Calculated density, volume per atom, formation energy and effective electron mass of crystals of four elements

The table covers 8 crystals of four elements. Their density, volume per atom, formation energy and effective electron mass were obtained from calculations with PBEsol in GPAW.

| crystal | structure | density (g/cm³) | volume per atom (Å³) | formation energy (eV/atom) | electron mass (mₑ) |
|---|---|---|---|---|---|
| Zn3CdHgTe5 | Cm | 6.316 | 30.161 | −0.3445 | 0.1 |
| Na2Cd3Se2S2 | Cmm2 | 4.309 | 25.917 | −0.6935 | 0.1 |
| Na2CdSnSe4 | I-42m | 5.012 | 24.559 | −0.7079 | 0.2 |
| Rb2Li2SeS | P4mm | 3.358 | 24.380 | −1.2087 | 0.3 |
| Sr2HfPbO6 | I4/m | 7.759 | 14.058 | −2.5918 | 0.4 |
| RbKMg2F6 | Fm-3m | 3.648 | 13.070 | −3.2715 | 0.5 |
| BaCaZr2O6 | P4/mmm | 5.356 | 14.133 | −3.2919 | 0.5 |
| BaTiAl2O6 | P4/mmm | 5.393 | 10.320 | −2.6074 | 0.9 |

Crystals with a larger volume per atom tend to have a smaller effective electron mass. BaCaZr2O6 and Sr2HfPbO6 do not follow this: BaCaZr2O6 has the larger volume per atom (14.133 Å³ against 14.058 Å³), but its effective electron mass is larger (0.5 mₑ against 0.4 mₑ). The 3 crystals that contain cadmium have a mean volume per atom of 26.879 Å³. For the others, the mean is 15.192 Å³.